For 12 films with (110) faces we calculated the work function, density of states near the Fermi level and surface energy with PBE, running GPAW, and the results are summarised below.

```
crystal       crystal structure    film  work function (eV)  DOS within 0.2 eV of the Fermi level (states/eV per atom)  surface energy (J/m²)
IrMo(110)                  Pmma   5.9 Å                 4.5                                                       1.06                  3.126
CoTe2(110)                 Pa-3   8.9 Å                 4.7                                                       0.70                  0.533
Hf2NiRu(110)             P4/mmm   4.5 Å                 3.9                                                       0.66                  1.668
FeN(110)            zinc blende   7.5 Å                 5.0                                                       0.59                  1.429
MgCd(110)                  Pmma   4.1 Å                 3.6                                                       0.50                  0.674
AlCo(110)             CsCl type  22.2 Å                 4.9                                                       0.49                  2.112
Hf6C5(110)                 C2/m   9.4 Å                 2.9                                                       0.44                  2.706
TaC(110)              rock salt   6.3 Å                 4.2                                                       0.41                  3.282
Mg2ZnPd(110)            Heusler  11.4 Å                 4.0                                                       0.40                  0.884
RuSi(110)             CsCl type  10.4 Å                 4.9                                                       0.38                  1.596
AlPt(110)                 P2_13  10.4 Å                 4.6                                                       0.37                  1.703
ZnCu(110)             CsCl type  14.7 Å                 4.6                                                       0.31                  1.103
```

TaC(110) has the highest surface energy in the table (3.282 J/m²), and CoTe2(110) the lowest surface energy (0.533 J/m²). The work function and the surface energy do not appear to be related here in any clear way.